The table lists the effective electron mass and effective hole mass of 18 crystals of four elements, as calculated with r2SCAN in VASP. Relaxation of the crystal structures had been carried out with PBEsol in advance. The mean atomic mass is not a calculated result but follows from the formula.

```json
[
  {"crystal": "In4Te2SeS (Cm)", "mean atomic mass (u)": 103.2, "electron mass (mₑ)": 0.2, "hole mass (mₑ)": 0.239},
  {"crystal": "AlGaInAs3 (Cm)", "mean atomic mass (u)": 72.7, "electron mass (mₑ)": 0.1, "hole mass (mₑ)": 0.155},
  {"crystal": "CdSnTeSe (R3m)", "mean atomic mass (u)": 109.4, "electron mass (mₑ)": 0.4, "hole mass (mₑ)": 0.333},
  {"crystal": "Mn3CrAgO8 (C2/m)", "mean atomic mass (u)": 34.8, "electron mass (mₑ)": 1.1, "hole mass (mₑ)": 2.704},
  {"crystal": "CdPbTeSe (P3m1)", "mean atomic mass (u)": 131.5, "electron mass (mₑ)": 0.4, "hole mass (mₑ)": 0.519},
  {"crystal": "AlIn6As3P4 (R3m)", "mean atomic mass (u)": 76.0, "electron mass (mₑ)": 0.1, "hole mass (mₑ)": 0.163},
  {"crystal": "YScAl2N4 (P4/mmm)", "mean atomic mass (u)": 30.5, "electron mass (mₑ)": 0.3, "hole mass (mₑ)": 0.334},
  {"crystal": "YZnGaO4 (R3m)", "mean atomic mass (u)": 41.1, "electron mass (mₑ)": 0.4, "hole mass (mₑ)": 1.716},
  {"crystal": "Mg2Zn2SeS3 (P3m1)", "mean atomic mass (u)": 44.3, "electron mass (mₑ)": 0.2, "hole mass (mₑ)": 0.638},
  {"crystal": "AlInB10As12 (Cm)", "mean atomic mass (u)": 47.9, "electron mass (mₑ)": 0.3, "hole mass (mₑ)": 0.296},
  {"crystal": "K2AlInTe4 (I-42m)", "mean atomic mass (u)": 91.3, "electron mass (mₑ)": 0.3, "hole mass (mₑ)": 0.618},
  {"crystal": "Sc5Al2InN8 (I-4m2)", "mean atomic mass (u)": 31.6, "electron mass (mₑ)": 0.4, "hole mass (mₑ)": 2.269},
  {"crystal": "YSc2Ga3N6 (Cm)", "mean atomic mass (u)": 39.3, "electron mass (mₑ)": 0.4, "hole mass (mₑ)": 0.758},
  {"crystal": "AlGa2SbAs2 (Cm)", "mean atomic mass (u)": 73.0, "electron mass (mₑ)": 0.1, "hole mass (mₑ)": 0.137},
  {"crystal": "Cd2Si2Sb3P (C2)", "mean atomic mass (u)": 84.7, "electron mass (mₑ)": 0.1, "hole mass (mₑ)": 0.136},
  {"crystal": "Sc2InBN4 (R-3m)", "mean atomic mass (u)": 33.9, "electron mass (mₑ)": 0.6, "hole mass (mₑ)": 0.736},
  {"crystal": "Al10Sb5As4P (P1)", "mean atomic mass (u)": 60.5, "electron mass (mₑ)": 0.4, "hole mass (mₑ)": 0.350},
  {"crystal": "BaTiAl2O6 (R32)", "mean atomic mass (u)": 33.5, "electron mass (mₑ)": 1.1, "hole mass (mₑ)": 1.004}
]
```

The effective hole mass ranges from 0.136 mₑ for Cd2Si2Sb3P to 2.704 mₑ for Mn3CrAgO8. A tendency is seen for the effective electron mass to be larger in crystals whose effective hole mass is larger. This does not hold for Mg2Zn2SeS3 and CdSnTeSe. The effective hole mass of Mg2Zn2SeS3 is larger, 0.638 mₑ against 0.333 mₑ, while its effective electron mass is smaller, 0.2 mₑ against 0.4 mₑ. The mean effective hole mass is 1.808 mₑ for the 3 crystals that contain oxygen and 0.512 mₑ for all others in the table.